The values in the table come from PBEsol calculations in VASP and give the linear thermal expansion coefficient at 300 K, heat capacity at 300 K and bulk modulus of 10 crystals of space group P-4m2.

| crystal | linear thermal expansion at 300 K (×10⁻⁶/K) | isobaric heat capacity at 300 K (J/(K·mol of atoms)) | bulk modulus (GPa) |
|---|---|---|---|
| Al2PN | 3.7 | 19.03 | 124.6 |
| AlIn3P4 | 4.1 | 22.21 | 71.5 |
| Al3InSb4 | 4.3 | 23.21 | 51.0 |
| ZnCd3S4 | 4.7 | 23.06 | 65.4 |
| MgCd3Te4 | 5.0 | 24.19 | 40.2 |
| Ge2SnPb | 6.0 | 24.09 | 46.6 |
| Zn2SeS | 6.9 | 23.22 | 71.4 |
| ZrTiNi2Sn2 | 8.4 | 23.51 | 135.3 |
| CuAgI2 | 10.9 | 24.67 | 40.9 |
| Mg2AgPdSb2 | 14.2 | 24.55 | 77.0 |

In most cases, a crystal with a higher heat capacity at 300 K also has a larger linear thermal expansion coefficient at 300 K. Compared with Zn2SeS, MgCd3Te4 has a higher heat capacity at 300 K, 24.19 J/(K·mol of atoms) against 23.22 J/(K·mol of atoms), but a linear thermal expansion coefficient at 300 K that is smaller, 5.0 ×10⁻⁶/K against 6.9 ×10⁻⁶/K. Splitting the table, we find a mean heat capacity at 300 K of 21.48 J/(K·mol of atoms) for the 3 crystals that contain aluminium and of 23.90 J/(K·mol of atoms) for the rest. The heat capacity at 300 K is highest for CuAgI2, at 24.67 J/(K·mol of atoms), and lowest for Al2PN, at 19.03 J/(K·mol of atoms).